## Computed band gap and density for crystals of four elements

We calculated the band gap and density of 13 crystals of four elements. The method was AM05, and the runs were done in VASP. Keep in mind that the mean atomic mass is not computed. It is fixed by the formula.

```
crystal	band gap (eV)	density (g/cm³)	mean atomic mass (u)
ScTaPb2O6 (Fm-3m)	2.57	9.20	74
YScV2O8 (I-4)	2.39	4.55	30
ZrTiPb2O6 (I4mm)	2.18	8.02	65
BaSn2PbO6 (Amm2)	1.26	8.07	68
Zn4Te2SeS (Amm2)	0.93	5.32	78
AlB2PN2 (I-4m2)	0.83	3.21	18
SrTiBi2O6 (R32)	0.76	6.60	65
Ta2NbMoP4 (P3m1)	0.00	9.30	84
AlGaPN (Pmm2)	0.00	3.90	35
MnFeAgGe (F-43m)	0.00	8.92	73
TaRuWMo (F-43m)	0.00	15.18	140
TaNbRhRu5 (Pmm2)	0.00	12.90	110
TaNbAsP (Cm)	0.00	9.69	95
```

TaRuWMo has the highest density here, 15.18 g/cm³. AlB2PN2 has the lowest, 3.21 g/cm³. The mean atomic mass and the density tend to move together. A higher mean atomic mass usually comes with a higher density. There can be exceptions.

Not every pair follows this. For Zn4Te2SeS, the mean atomic mass is 78 u, above the 68 u of BaSn2PbO6. But the density of Zn4Te2SeS is 5.32 g/cm³, which is lower than the 8.07 g/cm³ of BaSn2PbO6. Zn4Te2SeS is the less dense of the two. This is despite its heavier atoms. The whole reason is volume: 24.5 Å³ per atom for Zn4Te2SeS, 14.0 Å³ for BaSn2PbO6. Density is mean atomic mass over volume per atom. Look at the 5 crystals that contain tantalum. On average their density is 11.25 g/cm³. For the rest it is 6.07 g/cm³.